### Density and mean nearest-neighbour distance for a set of crystals of two elements

Calculated density and mean nearest-neighbour distance are given for 14 crystals of two elements. The calculations used optB86b-vdW and were run in VASP 6.6.1. Mean atomic masses follow from the formula of each crystal and are not results of the calculations.

```json
[
  {"crystal": "MoN2", "structure": "P6_3/mmc", "mean atomic mass (u)": 41.32, "density (g/cm³)": 7.266, "mean nearest-neighbour distance (Å)": 1.62},
  {"crystal": "BAs", "structure": "wurtzite", "mean atomic mass (u)": 42.87, "density (g/cm³)": 5.127, "mean nearest-neighbour distance (Å)": 2.08},
  {"crystal": "Fe2Co", "structure": "Fmmm", "mean atomic mass (u)": 56.87, "density (g/cm³)": 8.445, "mean nearest-neighbour distance (Å)": 2.43},
  {"crystal": "ZrTi", "structure": "P-3m1", "mean atomic mass (u)": 69.55, "density (g/cm³)": 5.808, "mean nearest-neighbour distance (Å)": 2.92},
  {"crystal": "Si5Ge3", "structure": "Pm", "mean atomic mass (u)": 44.79, "density (g/cm³)": 3.502, "mean nearest-neighbour distance (Å)": 2.38},
  {"crystal": "WMo", "structure": "CsCl type", "mean atomic mass (u)": 139.90, "density (g/cm³)": 14.741, "mean nearest-neighbour distance (Å)": 2.74},
  {"crystal": "Al2Ge3", "structure": "Fmmm", "mean atomic mass (u)": 54.37, "density (g/cm³)": 4.956, "mean nearest-neighbour distance (Å)": 2.85},
  {"crystal": "Ta2O5", "structure": "Cmmm", "mean atomic mass (u)": 63.13, "density (g/cm³)": 7.496, "mean nearest-neighbour distance (Å)": 1.94},
  {"crystal": "Mn2Co", "structure": "Fmmm", "mean atomic mass (u)": 56.27, "density (g/cm³)": 8.696, "mean nearest-neighbour distance (Å)": 2.38},
  {"crystal": "TaAg4", "structure": "I4/m", "mean atomic mass (u)": 122.49, "density (g/cm³)": 11.947, "mean nearest-neighbour distance (Å)": 2.84},
  {"crystal": "Pt2W", "structure": "I4/mmm", "mean atomic mass (u)": 191.33, "density (g/cm³)": 20.384, "mean nearest-neighbour distance (Å)": 2.74},
  {"crystal": "TaSi", "structure": "NiAs type", "mean atomic mass (u)": 104.52, "density (g/cm³)": 10.907, "mean nearest-neighbour distance (Å)": 2.66},
  {"crystal": "ReW", "structure": "CsCl type", "mean atomic mass (u)": 185.03, "density (g/cm³)": 19.913, "mean nearest-neighbour distance (Å)": 2.72},
  {"crystal": "Sc2Si", "structure": "P-62m", "mean atomic mass (u)": 39.33, "density (g/cm³)": 3.290, "mean nearest-neighbour distance (Å)": 2.79}
]
```

The highest density in the table belongs to Pt2W (20.384 g/cm³), the lowest to Sc2Si (3.290 g/cm³). In general, the density is higher where the mean atomic mass is higher. The relation is a tendency, not a rule. The tendency does not hold for ZrTi compared with Mn2Co. With a higher mean atomic mass (69.55 u, against 56.27 u for Mn2Co), ZrTi has a lower density, 5.808 g/cm³ against 8.696 g/cm³. The lower density of ZrTi compared with Mn2Co comes from the volume per atom: 19.884 Å³ for ZrTi, 10.745 Å³ for Mn2Co. This more than offsets the heavier atoms of ZrTi. For the 3 crystals in the table that contain tungsten, the density averages 18.346 g/cm³. The remaining crystals average 7.040 g/cm³.